# Table of substitution energy and distance to the site's neighbours: scandium-doped crystals

I ran PET-OMat-S calculations in UPET 0.3.1 for 8 scandium-doped crystals and collected their substitution energy and distance to the site's neighbours in the table below.

```
crystal    crystal structure                             defect  substitution energy (eV)  mean distance to neighbours (Å)
TaC                rock salt         Sc-doped, cell of 54 atoms                     −1.03                             2.27
TaNbC2                  R-3m         Sc-doped, cell of 32 atoms                     −0.92                             2.28
ZnS                   P6_3mc         Sc-doped, cell of 32 atoms                     −1.20                             2.46
Ti3SnS8                    –  Sc-doped, sheet, cell of 36 atoms                     −0.36                             2.58
Ti2WMoSi4               Pmm2         Sc-doped, cell of 32 atoms                      0.43                             2.83
Ta7Nb                  Im-3m         Sc-doped, cell of 32 atoms                      0.91                             2.94
ZrOs2               P6_3/mmc         Sc-doped, cell of 36 atoms                      0.02                             3.10
CaPtSi3                 I4mm         Sc-doped, cell of 25 atoms                      0.42                             3.24
```

Sorting by substitution energy roughly sorts by distance to the site's neighbours too, since higher substitution energies tend to come with larger distances to the site's neighbours. Sc-doped Ti2WMoSi4 and Sc-doped ZrOs2 go against this. Sc-doped Ti2WMoSi4 has the higher substitution energy of the two, 0.43 eV compared with 0.02 eV, but its distance to the site's neighbours, 2.83 Å, is smaller than the 3.10 Å of Sc-doped ZrOs2. Sc-doped Ta7Nb and Sc-doped CaPtSi3 also go against the trend: Sc-doped Ta7Nb has the higher substitution energy (0.91 eV against 0.42 eV), yet its distance to the site's neighbours is smaller, 2.94 Å against 3.24 Å for Sc-doped CaPtSi3. I get the highest substitution energy for Sc-doped Ta7Nb, at 0.91 eV, and the lowest substitution energy for Sc-doped ZnS, at −1.20 eV. For these energies the defects are neutral, and atoms are added or removed by exchange with the pure elements.